For 7 zirconium-doped crystals, the change in volume per atom, maximum gap near the Fermi level and substitution energy have been calculated with PBEsol, using the unnamed plane-wave code. The results are collected in the table below.

```
crystal     crystal structure                                                                defect  change in volume (%)  max. gap near the Fermi level (eV)  substitution energy (eV)
CaF2                 fluorite                                            Zr-doped, cell of 24 atoms                -0.434                                6.66                     4.497
ScInN2                   R-3m  Zr-doped, +1.6% biaxial strain in the (0001) plane, cell of 28 atoms                 0.233                                1.51                    -3.475
Sc2Au2GeSn              P-4m2                                            Zr-doped, cell of 24 atoms                 0.244                                0.28                     0.969
MgTaNbO6              P-42_1m                                            Zr-doped, cell of 36 atoms                 1.309                                2.68                     0.308
Ta2O5                    Cmmm                                            Zr-doped, cell of 28 atoms                 1.403                                2.38                     0.825
Ti4Bi2O11                C2/m                                            Zr-doped, cell of 34 atoms                 2.752                                2.20                    -0.570
AlGaO3                    R32                                            Zr-doped, cell of 40 atoms                 4.284                                3.70                     2.009
```

Among all entries, the change in volume per atom is largest for Zr-doped AlGaO3, with 4.284 %, and smallest for Zr-doped CaF2, with -0.434 %. The values of substitution energy and change in volume per atom do not appear to be related in any systematic way here. Averaged over the 4 crystals that contain oxygen, the change in volume per atom is 2.437 %. For the remaining crystals the mean is 0.014 %. All defects considered are neutral. Their energies are given for atoms exchanged with the pure elements.